## Computed band gaps for crystals that contain tin

The table below lists the band gaps of 15 crystals that contain tin, as calculated with HSE06 in VASP 6.6.1. Prior to these calculations, the crystal structures had been relaxed with PBE. Unlike the other columns, the mean atomic mass was not calculated but derived from the formula.

| crystal | structure | mean atomic mass (u) | band gap (eV) |
|---|---|---|---|
| HgSnTeSe | P4/mmm | 131.5 | 0.0 |
| SiGe3Sn2N8 | Pm | 42.5 | 2.5 |
| Cd2Sn2TeSeS2 | Pmm2 | 91.6 | 0.0 |
| HfSiGeSnO8 | Pmmm | 43.8 | 3.0 |
| Ge7Sn | P3m1 | 78.4 | 0.0 |
| GeSn4C3 | P-43m | 72.9 | 0.0 |
| SiGe2Sn | Cm | 73.0 | 0.4 |
| Cs2SnI6 | Fm-3m | 127.3 | 1.0 |
| CsRbSnCl6 | F-43m | 61.1 | 3.9 |
| Ti2Sn3O10 | P4_2/mnm | 40.8 | 3.4 |
| GaInSnO5 | P2/m | 47.9 | 2.9 |
| SiGeSn2O8 | P1 | 38.8 | 4.2 |
| SnSiO4 | P6_3 | 35.1 | 4.8 |
| SnPb6S7 | R-3m | 113.3 | 0.8 |
| RuSnSe4 | Cmmm | 89.3 | 0.0 |

A distinction can be drawn between the 5 crystals that contain oxygen, with a mean band gap of 3.7 eV, and the rest, with 0.9 eV. A larger band gap is, for the most part, accompanied by a lower mean atomic mass. This does not hold for Cs2SnI6 and GeSn4C3. The band gap is 1.0 eV for Cs2SnI6 and 0.0 eV for GeSn4C3, while the mean atomic mass is 127.3 u and 72.9 u, so the mean atomic mass of Cs2SnI6 is higher. Likewise, CsRbSnCl6 has a larger band gap than SiGe3Sn2N8 (3.9 eV and 2.5 eV, respectively), while the mean atomic mass of CsRbSnCl6, 61.1 u, is higher than the value of 42.5 u found for SiGe3Sn2N8.